## Calculated density of states near the Fermi level and outward shift of the neighbours of point defects in crystals that contain molybdenum

The table lists the density of states near the Fermi level and outward shift of the neighbours of 9 point defects in crystals that contain molybdenum, as calculated at the PBEsol level with GPAW 26.7.0.

```
crystal   crystal structure                                                                             defect  DOS within 0.4 eV of the Fermi level (states/eV per atom)  mean outward shift of neighbours (Å)
YMo4N5               P4/mmm                                          N vacancy (4-fold site), cell of 29 atoms                                                      0.632                                 -0.13
TiAl4Mo                Amm2  Al vacancy (site 2 of 4), −1% biaxial strain in the (010) plane, cell of 35 atoms                                                      0.614                                 -0.04
W7Mo                  P-4m2                                                       Mo vacancy, cell of 31 atoms                                                      0.533                                 -0.03
TaNbW5Mo                R3m                                                 W-on-Ta antisite, cell of 32 atoms                                                      0.432                                 -0.02
Al5CuWMo             P4/mmm                                                       Cu vacancy, cell of 31 atoms                                                      0.194                                 -0.02
W2MoSi6                Fmmm                          Si vacancy (next to 1 Mo, 5 Si and 4 W), cell of 26 atoms                                                      0.349                                 -0.01
NbMoB4               P6/mmm                                                Mo-on-Nb antisite, cell of 24 atoms                                                      0.414                                 -0.01
TaWMo                  I4mm                                                 Mo-on-W antisite, cell of 27 atoms                                                      0.433                                  0.00
WMoSi4               P4/mmm                                                Si-on-Mo antisite, cell of 24 atoms                                                      0.275                                  0.03
```

Crystals with a larger outward shift of the neighbours tend to have a lower density of states near the Fermi level. The Mo-on-W antisite in TaWMo goes against this: its outward shift of the neighbours is larger than that of the Cu vacancy in Al5CuWMo (0.00 Å against -0.02 Å), yet its density of states near the Fermi level is higher (0.433 states/eV per atom against 0.194 states/eV per atom).

The 6 crystals that contain tungsten have a mean outward shift of the neighbours of -0.01 Å, while the mean for the others is -0.06 Å. The outward shift of the neighbours ranges from -0.13 Å for the N vacancy in YMo4N5 to 0.03 Å for the Si-on-Mo antisite in WMoSi4.